All entries are calculated values: the minimum direct gap, ionisation energy and electron affinity of 11 films that contain phosphorus, computed with optB88-vdW using CP2K. Prior to these calculations, all structures were relaxed with PBEsol.

```
crystal	crystal structure	film	minimum direct gap (eV)	ionisation energy (eV)	electron affinity (eV)
Ga2PN(11-20)	R3m	7.0 Å	1.026	5.523	4.5
Sr2ZnAsP(100)	Cmc2_1	8.4 Å	0.507	3.366	2.9
Al2InP3(100)	I-4m2	4.0 Å	2.119	5.955	4.0
In5SbP4(100)	I-4m2	8.5 Å	0.686	4.824	4.1
Mg3P2(10-11)	P-3m1	12.5 Å	1.398	5.911	4.5
AlGa4As3P2(11-20)	R3m	3.9 Å	1.928	5.563	3.8
AlTlAsP(11-20)	P3m1	4.1 Å	1.887	5.849	4.1
Ga5As4P(11-20)	R3m	4.0 Å	1.845	5.396	3.8
Na4HgP2(11-20)	R-3m	12.4 Å	0.499	3.765	3.3
Al2GaP3(11-20)	P3m1	5.8 Å	0.614	5.690	5.2
BaZn2P2(101)	I4/mmm	3.8 Å	0.497	4.306	3.8
```

Al2GaP3(11-20) and Sr2ZnAsP(100) mark the two ends of the electron affinity range, at 5.2 eV and 2.9 eV respectively. A larger electron affinity is, for most entries, accompanied by a higher ionisation energy.

The trend does not hold for Ga2PN(11-20) and Al2InP3(100). Although the electron affinity of Ga2PN(11-20), 4.5 eV, is larger than that of Al2InP3(100), 4.0 eV, the ionisation energy of Ga2PN(11-20) (5.523 eV) is lower than that of Al2InP3(100) (5.955 eV). The tendency is also not followed by In5SbP4(100) relative to AlGa4As3P2(11-20). The electron affinity is larger for In5SbP4(100) (4.1 eV) than for AlGa4As3P2(11-20) (3.8 eV), whereas the ionisation energy is lower for In5SbP4(100) (4.824 eV) than for AlGa4As3P2(11-20) (5.563 eV). Among the entries, 4 crystals contain arsenic. Their mean electron affinity is 3.6 eV, against 4.2 eV for the rest of the table.